Calculated density and volume per atom of crystals of space group Pmma

The values in the table come from PBE calculations in VASP and give the density and volume per atom of 12 crystals of space group Pmma. The formula fixes the mean atomic mass, so this column does not depend on the calculations.

```
crystal  density (g/cm³)  mean atomic mass (u)  volume per atom (Å³)
TiAl                 3.8                    37                 16.27
CsSc                 2.6                    89                 55.90
PtAs                13.4                   135                 16.67
BeTe                 5.8                    68                 19.52
B                    2.1                    11                  8.70
MoGe                 9.2                    84                 15.25
MgNb2O4              5.8                    39                 11.25
KZr                  2.8                    65                 39.16
SnO                  6.1                    67                 18.30
BAs                  2.3                    43                 30.78
Si4S                 2.2                    29                 21.83
FeCl                 3.7                    46                 20.30
```

The table shows a general tendency for the mean atomic mass to increase along with the density, although not in every case. An exception is MgNb2O4: its density of 5.8 g/cm³ is higher than that of CsSc (2.6 g/cm³), while its mean atomic mass of 39 u is lower than that of CsSc (89 u). Although the atoms of CsSc are heavier than those of MgNb2O4, CsSc has the lower density. The volume per atom explains this: 55.90 Å³ for CsSc against 11.25 Å³ for MgNb2O4. The density is highest for PtAs, at 13.4 g/cm³, and lowest for B, at 2.1 g/cm³.